This table contains calculated values of the band gap and effective electron mass for 8 crystals of three elements. The calculations were made with RPBE in the unnamed plane-wave code. The mean atomic mass is not a calculated result but follows from the formula.

```json
[
  {"crystal": "Li8S3O (Pm-3m)", "band gap (eV)": 3.13, "electron mass (mₑ)": 0.47, "mean atomic mass (u)": 14},
  {"crystal": "CaSO4 (F-43m)", "band gap (eV)": 4.76, "electron mass (mₑ)": 0.70, "mean atomic mass (u)": 23},
  {"crystal": "Li8Se3O (Pm-3m)", "band gap (eV)": 2.53, "electron mass (mₑ)": 0.42, "mean atomic mass (u)": 26},
  {"crystal": "Li8Te3O (Pm-3m)", "band gap (eV)": 1.65, "electron mass (mₑ)": 0.38, "mean atomic mass (u)": 38},
  {"crystal": "GaAlP2 (P3m1)", "band gap (eV)": 1.53, "electron mass (mₑ)": 0.15, "mean atomic mass (u)": 40},
  {"crystal": "MgHfO3 (I4/mcm)", "band gap (eV)": 2.08, "electron mass (mₑ)": 0.32, "mean atomic mass (u)": 50},
  {"crystal": "TaBC2 (P6_3mc)", "band gap (eV)": 0.30, "electron mass (mₑ)": 0.09, "mean atomic mass (u)": 54},
  {"crystal": "GaAlAs2 (P3m1)", "band gap (eV)": 0.57, "electron mass (mₑ)": 0.05, "mean atomic mass (u)": 62}
]
```

A band gap of 4.76 eV is calculated for CaSO4, the largest value in the table. The smallest, 0.30 eV, belongs to TaBC2. A tendency is seen for the band gap to be larger in crystals whose effective electron mass is larger.

Li8Te3O does not follow this tendency. Compared with MgHfO3, it has the larger effective electron mass (0.38 mₑ against 0.32 mₑ), but the smaller band gap (1.65 eV against 2.08 eV). In the series Li8S3O 3.13 eV, Li8Se3O 2.53 eV, Li8Te3O 1.65 eV, one element moves down its group at each step, and the band gap falls each time. The 5 crystals that contain oxygen have a mean band gap of 2.83 eV, the others one of 0.80 eV.